### Calculated band gaps for crystals of three elements

For 11 crystals of three elements I computed the band gaps with PBEsol+D3(BJ) in VASP 6.6.1, and the results are collected in the table below. The geometries used here come from an earlier relaxation with PBEsol. The mean atomic mass in the table is not a calculated result but follows directly from the formula.

```
crystal          structure  band gap (eV)  mean atomic mass (u)
LiGaSe2               Ima2            0.2                    59
AgBiS2                R-3m            1.1                    95
CsSnF3    cubic perovskite            1.3                    62
ZnSnTe2               R-3m            0.0                   110
Mg3Zn2O5              Immm            2.2                    28
MgZnSe2                R3m            1.6                    62
NaZnSb              P4/nmm            0.0                    70
GaInSb2                 Cm            0.0                   107
Si3Ge3N8                C2            2.9                    30
MgZn4O5                R3m            0.9                    37
InAu3O2               Pmma            0.0                   123
```

The 3 crystals that contain magnesium have a mean band gap of 1.6 eV, against 0.7 eV for the rest. There is a general tendency for the band gap to be smaller where the mean atomic mass is higher, with some exceptions. One pair that goes against the trend is MgZnSe2 and MgZn4O5. The mean atomic mass is 62 u for MgZnSe2 and 37 u for MgZn4O5, while the band gap is 1.6 eV and 0.9 eV, so the band gap of MgZnSe2 is larger despite its higher mean atomic mass.

One thing to bear in mind is that PBEsol+D3(BJ) usually gives band gaps that are smaller than measured.